### Summary of minimum optical phonon frequency and Poisson's ratio in crystals of three elements

Below are 18 crystals of three elements with their minimum optical phonon frequency and Poisson's ratio, all computed at the PET-OMat-S level using UPET 0.3.1.

```
crystal,structure,min. optical phonon at Γ (cm⁻¹),Poisson's ratio
Hf3MoN4,Cmmm,-84,0.31
CdPb2S3,Immm,-51,0.32
Zn5HgTe6,Pm,22,0.30
Na4PdPt,R-3m,36,0.34
Ge5Sn2C,R3m,41,0.24
CaMnCo10,P6/mmm,48,0.32
Nb2Co3Ru,P6_3/mmc,55,0.33
AlCu3Ag,R3m,57,0.36
Ni2CuPt,P-6m2,68,0.33
Ta2WC3,P-3m1,70,0.29
TaNb2P3,C2/m,73,0.35
Al5Ga2N7,R3m,83,0.24
Mn3Ni3Ge2,Amm2,95,0.23
In2CN,R-3m,105,0.27
LaLuFe4,F-43m,116,0.30
Sc4Al3N7,C2/m,119,0.21
Fe2CoCu,Pmmm,121,0.34
TaNbMo2,Heusler,178,0.38
```

Comparing minimum optical phonon frequency with Poisson's ratio across the table reveals no clear pattern.

Where the table lists a negative phonon frequency, read it as imaginary. The structure is then not stable in this form.